### The distance to the site's neighbours and substitution energy of beryllium-doped crystals

This table covers 15 beryllium-doped crystals. The distance to the site's neighbours and substitution energy shown for each were computed with MACE-MPA-0, and the runs were done in MACE 0.3.16.

| crystal | crystal structure | defect | mean distance to neighbours (Å) | substitution energy (eV) |
|---|---|---|---|---|
| GeTe | R3m | Be-doped, cell of 32 atoms | 2.96 | 0.303 |
| GaBO3 | R-3c | Be-doped, cell of 40 atoms | 1.53 | 1.633 |
| AlGa3Sb2As2 | P-4m2 | Be-doped, cell of 32 atoms | 2.47 | 0.495 |
| C | diamond | Be-doped, cell of 54 atoms | 1.65 | 4.796 |
| AlAs | zinc blende | Be-doped, cell of 54 atoms | 2.33 | 0.855 |
| GaAlAs2 | R3m | Be-doped, cell of 32 atoms | 2.32 | 0.831 |
| MnPTe3 | – | Be-doped, sheet, cell of 30 atoms | 2.31 | -0.956 |
| ZnS | P6_3mc | Be-doped, cell of 32 atoms | 2.18 | -0.261 |
| Ga5As4P | I-4 | Be-doped, cell of 30 atoms | 2.28 | 0.319 |
| InCuSe2 | I-42d | Be-doped, cell of 32 atoms | 2.30 | -0.250 |
| GaN | wurtzite | Be-doped, cell of 36 atoms | 1.83 | -0.331 |
| Cu2ZnSnS4 | I-42m | Be-doped, cell of 32 atoms | 2.17 | -0.269 |
| NiSi2 | fluorite | Be-doped, cell of 24 atoms | 2.33 | 2.255 |
| BP | I-4m2 | Be-doped, +1.5% biaxial strain in the (001) plane, cell of 32 atoms | 2.07 | 0.737 |
| SnS2 | I4_1/amd | Be-doped, cell of 24 atoms | 2.42 | 0.878 |

Sorting the crystals by substitution energy does not put them in any recognizable order of distance to the site's neighbours. The distance to the site's neighbours spans from 1.53 Å for Be-doped GaBO3 to 2.96 Å for Be-doped GeTe. Defects are taken as neutral, and atoms removed or added are exchanged with the pure elements.